Using MACE 0.3.16 and MACE-MPA-0, we calculated the volume per atom, elastic constant C13 and bulk modulus of 11 crystals that contain aluminium, and the table that follows lists them for each crystal.

```
crystal      structure  volume per atom (Å³)  C13 (GPa)  bulk modulus (GPa)
Sc4AlGaAs6        P3m1                 27.32      52.21               60.38
AlIn3SbP3          R3m                 27.08      39.62               64.46
Al2GaIn4As7        R3m                 26.93      32.96               56.37
Al5B2As5P2         R3m                 19.93      52.45               84.55
Al4Ga3Tl          R-3m                 19.12      41.73               47.65
Ti2TaAlW4       P4/mmm                 16.05     169.17              185.39
TiAlIr            I4mm                 15.14     119.13              169.62
Ba2TaAlO6       P4/mmm                 13.39     100.22              148.07
AlFe6Ge2         P-62m                 12.53     122.38              150.62
MnZn2Al2Ni3     P4/mmm                 12.36     125.86              127.53
Al3FeCo4        P4/mmm                 11.66     128.40              180.65
```

As for the bulk modulus, the two ends of the range are marked by Ti2TaAlW4 with 185.39 GPa and by Al4Ga3Tl with 47.65 GPa. On the whole, the elastic constant C13 rises along with the bulk modulus: where the bulk modulus is higher, the elastic constant C13 is usually higher too. You can see an exception in TiAlIr and MnZn2Al2Ni3: TiAlIr has the higher bulk modulus of the two, 169.62 GPa compared with 127.53 GPa, and still its elastic constant C13 (119.13 GPa) is lower than that of MnZn2Al2Ni3 (125.86 GPa).

Calculations of this kind do not show whether all of these crystals can actually be made, and some of them exist only on paper.